Data set on crystals that contain carbon, with band gaps

Listed are 21 crystals that contain carbon with their band gaps, as calculated in VASP 6.6.1 with HSE06. Relaxation of the structures had been done with PBEsol, ahead of the calculations listed here. The mean atomic mass needed no calculation beyond the formula.

| crystal | mean atomic mass (u) | band gap (eV) |
|---|---|---|
| SiC7 (P3m1) | 14.02 | 1.914 |
| MgCN2 (R-3m) | 16.08 | 4.998 |
| TiSiCO6 (P2) | 20.44 | 5.442 |
| ScCN2F (Cmcm) | 20.80 | 3.140 |
| TiSi5C6 (P3m1) | 21.70 | 1.750 |
| Al8C4S3O (R3m) | 23.50 | 1.230 |
| Si4GeC5 (I-4) | 24.50 | 2.347 |
| Si3GeC4 (P-43m) | 25.62 | 2.437 |
| Ti2CO2 (I-4m2) | 27.95 | 1.882 |
| Sc3C2F (P-3m1) | 29.65 | 1.150 |
| MgCd2C3N6 (C2/m) | 30.77 | 3.779 |
| SrMg2CO (P3m1) | 32.85 | 0.228 |
| ZnSiCS (R3m) | 34.38 | 1.825 |
| CdCN2 (I-42d) | 38.11 | 3.854 |
| Mn2FeAs6C6 (P-31m) | 45.82 | 0.578 |
| ZrNbCN (P4/mmm) | 52.54 | 0.000 |
| CeCO (C2/m) | 56.04 | 0.000 |
| SnGeSiC (Pmn2_1) | 57.86 | 0.716 |
| BaGeCO (P3m1) | 59.49 | 1.427 |
| SiPbC2 (P3m1) | 64.83 | 1.195 |
| HfC (P6_3mc) | 95.25 | 0.000 |

The mean atomic mass was almost equal for TiSiCO6 and ScCN2F, at 20.44 u and 20.80 u, while the band gap differed clearly, at 5.442 eV and 3.140 eV. A tendency showed between mean atomic mass and band gap: as one rose, the other mostly fell. The comparison of CdCN2 with TiSi5C6 ran the other way. With 38.11 u against 21.70 u, CdCN2 had the higher mean atomic mass, yet its band gap of 3.854 eV was larger than the 1.750 eV of TiSi5C6. Crystals that contain nitrogen, 5 in all, averaged 3.154 eV in band gap, against 1.508 eV for the remaining ones.

It remains open from these calculations whether all the crystals can be made. Several are only hypothetical.